## Results for crystals that contain titanium: effective hole mass, effective electron mass and mean nearest-neighbour distance

We calculate the effective hole mass, effective electron mass and mean nearest-neighbour distance of 6 crystals that contain titanium with r2SCAN, using VASP 6.6.1, and collect the values in the table below. The calculations do not produce the mean atomic mass. It comes directly from the chemical formula.

```
crystal,structure,hole mass (mₑ),mean atomic mass (u),electron mass (mₑ),mean nearest-neighbour distance (Å)
BaTiPb2O6,P4mm,1.7,69.56,0.25,2.12
HfTi3O8,Cm,2.7,37.51,0.75,1.94
TiSiO4,Pmn2_1,1.7,23.32,1.24,1.82
Ti2SiGeO8,Imm2,1.6,27.04,1.40,1.84
La2TiFeO6,Amm2,4.1,47.75,0.85,1.94
TiSn3S8,R-3m,1.0,55.04,0.59,2.51
```

The table shows a tendency for the mean atomic mass to increase along with the mean nearest-neighbour distance. TiSn3S8 departs from this tendency: its mean nearest-neighbour distance is larger than that of BaTiPb2O6 (2.51 Å against 2.12 Å), yet its mean atomic mass is lower (55.04 u against 69.56 u). TiSiO4 marks the lower end of the mean nearest-neighbour distance values with 1.82 Å, and TiSn3S8 the upper end with 2.51 Å.